## Mean nearest-neighbour distance and formation energy of crystals of space group P-4m2 that contain oxygen

For 10 crystals of space group P-4m2 that contain oxygen, the mean nearest-neighbour distance and formation energy were obtained from SevenNet-0 calculations carried out with SevenNet, and the results are collected in the following table. Whether each of these crystals can actually be made is not settled by such calculations, and some are known only on paper.

```
crystal     mean nearest-neighbour distance (Å)  formation energy (eV/atom)
Hf3TiO8                                    2.03                     −3.3613
Rb3K3Au2O2                                 2.94                     −0.7486
ZrHfTi2O8                                  2.00                     −3.1467
Zr2HfGeO8                                  2.03                     −2.8321
In2O3                                      2.22                     −1.3175
LuTaO4                                     2.10                     −3.1435
ZrHfSi2O8                                  1.90                     −2.6001
SiGe3O8                                    1.68                     −1.8613
Rb3K3Cu2O2                                 2.96                     −0.3820
Rb3K3Ag2O2                                 2.95                     −0.5822
```

The formation energy ranges from −3.3613 eV/atom for Hf3TiO8 to −0.3820 eV/atom for Rb3K3Cu2O2. As a rule, those crystals whose mean nearest-neighbour distance is larger also have a formation energy that is higher.

An exception is Hf3TiO8 compared with SiGe3O8. Its mean nearest-neighbour distance is larger: 2.03 Å versus 1.68 Å. Its formation energy is lower: −3.3613 eV/atom versus −1.8613 eV/atom. Descending one group of the periodic table, as in Rb3K3Cu2O2 −0.3820 eV/atom, Rb3K3Ag2O2 −0.5822 eV/atom, Rb3K3Au2O2 −0.7486 eV/atom, the formation energy falls steadily. Averaged over the 3 crystals that contain potassium, the formation energy is −0.5709 eV/atom. For the remaining crystals the average is −2.6089 eV/atom.